# Computed effective hole mass and band gap in crystals of space group R3 that contain oxygen

The table lists 8 crystals of space group R3 that contain oxygen with their effective hole mass and band gap, all calculated with SCAN in VASP 6.6.1. The crystal structures were relaxed beforehand with PBE, a different method from the one used for these values.

```
crystal    hole mass (mₑ)  band gap (eV)
Li2ZrMoO6             2.2           2.93
ScFeBi2O6             1.7           1.83
AlFe2BiO6             1.3           1.27
Li2TaSbO6             2.2           3.38
Li2TiMoO6             2.1           2.90
LuAl2BiO6             1.6           3.28
LuYAl2O6              1.0           5.96
Li2HfMoO6             2.0           2.78
```

There is no clear connection here between the band gap and the effective hole mass. Down the group, the effective hole mass goes up at some steps and down at others: Li2TiMoO6 2.1 mₑ, Li2ZrMoO6 2.2 mₑ, Li2HfMoO6 2.0 mₑ.